### Crystals of space group Cm that contain sulfur and their calculated mean nearest-neighbour distance, band gap, density and formation energy

All mean nearest-neighbour distance, band gap, density and formation energy values for the 11 crystals of space group Cm that contain sulfur below were calculated in VASP 6.6.1 at the PBEsol level. The band gaps obtained with PBEsol are, as a rule, smaller than those found by measurement.

```
crystal        mean nearest-neighbour distance (Å)  band gap (eV)  density (g/cm³)  formation energy (eV/atom)
Pb6Te3Se2S                                   3.064           0.41              8.3                       -0.45
Cd2Cu4Sn2Te7S                                2.527           0.00              6.0                       -0.19
Hg5SeS4                                      2.558           0.00              7.7                       -0.18
Ta3NbS10                                     2.338           0.00              4.8                       -0.65
Ti5SeS3                                      2.463           0.00              4.7                       -1.34
HfCu2HgSeS3                                  2.344           0.55              6.6                       -0.60
Zn4SeS3                                      2.335           1.78              4.5                       -0.77
Sn2TeS                                       2.943           0.00              6.1                       -0.36
ZrTi3SO7                                     1.918           1.81              4.0                       -2.88
CdHg3S4                                      2.539           0.00              6.9                       -0.28
Hg4TeSeS2                                    2.593           0.00              7.8                       -0.15
```

There is a general tendency for the mean nearest-neighbour distance to be larger in crystals whose density is higher. Hg5SeS4 and Sn2TeS go against this: Hg5SeS4 has the higher density of the two (7.7 g/cm³ against 6.1 g/cm³), yet its mean nearest-neighbour distance is smaller (2.558 Å against 2.943 Å).

The comparison of HfCu2HgSeS3 with Cd2Cu4Sn2Te7S yields an exception too, because the density of HfCu2HgSeS3 is higher (6.6 g/cm³ against 6.0 g/cm³) and yet its mean nearest-neighbour distance is smaller, 2.344 Å as opposed to 2.527 Å for Cd2Cu4Sn2Te7S. The mean nearest-neighbour distance is largest for Pb6Te3Se2S, at 3.064 Å, and smallest for ZrTi3SO7, at 1.918 Å.